Results for films with (001) faces: work function and density of states near the Fermi level

The following table lists 13 films with (001) faces together with their work function and density of states near the Fermi level, values that were obtained from LDA calculations carried out in PySCF 2.15.1. The calculations start from crystal structures that had already been relaxed with PBEsol.

```
crystal	crystal structure	film	work function (eV)	DOS within 0.2 eV of the Fermi level (states/eV per atom)
WMo2(001)	–	13 Å, Mo at the surface	5.070	0.753
PdSe2(001)	Pa-3	9.4 Å	4.951	0.403
HfC(001)	rock salt	9.2 Å	4.783	0.130
Hf2Au(001)	I4/mmm	11.5 Å	4.427	1.466
HfN(001)	rock salt	9.0 Å	2.729	0.420
Ta(001)	bcc	4.9 Å	4.202	0.761
NbC(001)	rock salt	11.1 Å	4.152	0.357
In(001)	I4/mmm	6.8 Å	4.356	0.545
LaC2(001)	I4/mmm	9.8 Å	4.439	0.363
Au5Pd3Pt2(001)	–	12 Å, Pt at the surface	6.042	0.885
Pt2Rh3(001)	–	9 Å, Pt at the surface	5.913	1.482
WSi2(001)	I4/mmm	11.7 Å	4.697	0.531
PrAs(001)	rock salt	5.9 Å	4.071	3.275
```

For the crystals considered here, knowing the work function says little about the density of states near the Fermi level, as no consistent relation between them can be seen.